Here we turn to 15 crystals that contain sulfur. Their minimum direct gaps, as listed in the table, come from calculations with HSE06 performed in the unnamed plane-wave code. Geometries were taken from an earlier relaxation with PBEsol. As for the mean atomic mass, it follows from the formula alone and is not a product of the calculations.

```
crystal            minimum direct gap (eV)  mean atomic mass (u)
Pb4Se3S (Pmmm)                       0.579                137.22
Zn2SeS (P3m1)                        2.733                 60.45
Cd6Te3SeS2 (P31m)                    1.003                100.03
Mg2SeS (P-4m2)                       3.841                 39.91
Sr2VInS6 (Pmm2)                      1.143                 53.34
HfTiS4 (P2_1/m)                      1.404                 59.10
PdPt3TeS3 (Pm)                       0.930                114.43
Zn2Cd2TeS3 (P3m1)                    0.422                 72.42
CsNa3S2 (C2/m)                       2.937                 44.33
ScTlS2 (P6_3/mmc)                    2.564                 78.36
Mg2Cd2TeS3 (P3m1)                    1.276                 62.15
HfSnS4 (P2_1/m)                      1.250                 70.91
Al2GaInS5O (P1)                      2.590                 41.48
In2CS (P3m1)                         0.473                 68.43
Zn5Hg2Te6S (R3m)                     0.520                108.98
```

The largest minimum direct gap in the table, 3.841 eV, belongs to Mg2SeS, whereas Zn2Cd2TeS3 has the smallest, 0.422 eV. A higher mean atomic mass generally goes along with a smaller minimum direct gap in this table. Counter to this trend, the mean atomic mass of Cd6Te3SeS2 (100.03 u) is higher than that of In2CS (68.43 u), and yet the minimum direct gap of Cd6Te3SeS2 (1.003 eV) is larger than that of In2CS (0.473 eV). The 5 crystals that contain tellurium have a mean minimum direct gap of 0.830 eV, compared with 1.951 eV for the rest.